Calculations with EV93 in VASP give the band gap, electronic permittivity and birefringence shown here. The set holds 6 crystals that contain aluminium. The structures were relaxed beforehand with r2SCAN, a different method. The calculations do not give the mean atomic mass. It follows directly from the formula.

```json
[
  {"crystal": "Al2CuAgO4 (P-6m2)", "band gap (eV)": 1.13, "mean atomic mass (u)": 36, "electronic relative permittivity": 5.47, "birefringence, extraordinary less ordinary index": -0.19},
  {"crystal": "MgAl2Se4 (I-42m)", "band gap (eV)": 2.70, "mean atomic mass (u)": 56, "electronic relative permittivity": 5.00, "birefringence, extraordinary less ordinary index": -0.09},
  {"crystal": "MgAl2O4 (R3m)", "band gap (eV)": 5.11, "mean atomic mass (u)": 20, "electronic relative permittivity": 3.01, "birefringence, extraordinary less ordinary index": -0.01},
  {"crystal": "LiAlS2 (I-42d)", "band gap (eV)": 4.28, "mean atomic mass (u)": 25, "electronic relative permittivity": 3.96, "birefringence, extraordinary less ordinary index": 0.03},
  {"crystal": "AlAgO2 (P3m1)", "band gap (eV)": 1.51, "mean atomic mass (u)": 42, "electronic relative permittivity": 5.25, "birefringence, extraordinary less ordinary index": 0.16},
  {"crystal": "AlAgS2 (P3m1)", "band gap (eV)": 2.25, "mean atomic mass (u)": 50, "electronic relative permittivity": 6.96, "birefringence, extraordinary less ordinary index": 0.18}
]
```

Electronic permittivity spans from 3.01 for MgAl2O4 to 6.96 for AlAgS2. So AlAgS2 has the highest electronic permittivity and MgAl2O4 the lowest electronic permittivity. Crystals with a higher electronic permittivity mostly have a smaller band gap. The trend is not strict.

One exception is AlAgS2 compared with Al2CuAgO4. The electronic permittivity of AlAgS2 is higher (6.96 against 5.47). Its band gap, 2.25 eV, is still larger than the 1.13 eV of Al2CuAgO4. Of the crystals listed, 3 contain silver. On average their electronic permittivity is 5.89, against 3.99 for the rest.